For 6 crystals of space group P-3m1, the table gives volume per atom and density. The values come from PET-OMat-S calculations that I run in UPET. I include the mean atomic mass for comparison, but it comes straight from the formula, not from the calculations.

| crystal | volume per atom (Å³) | density (g/cm³) | mean atomic mass (u) |
|---|---|---|---|
| VCo2N3 | 8.30 | 7.027 | 35.1 |
| NbCrRu4N6 | 9.75 | 8.987 | 52.8 |
| ScGaN2 | 10.67 | 5.554 | 35.7 |
| Zr2TaC3 | 12.36 | 8.944 | 66.6 |
| Ti4Ta2CrAlC4 | 12.76 | 7.376 | 56.7 |
| Cr2MoO9 | 13.08 | 3.639 | 28.7 |

Cr2MoO9 has the lowest density, 3.639 g/cm³, and NbCrRu4N6 the highest, 8.987 g/cm³. As a rule, though not a strict one, a crystal with a higher density also has a higher mean atomic mass. VCo2N3 and ScGaN2 go against this: VCo2N3 has the higher density (7.027 g/cm³ against 5.554 g/cm³), yet its mean atomic mass is lower, 35.1 u against 35.7 u. The atoms of ScGaN2 are heavier, yet it is less dense than VCo2N3. The reason is that they take up more room, 10.67 Å³ per atom against 8.30 Å³, and density is the mean atomic mass divided by the volume per atom.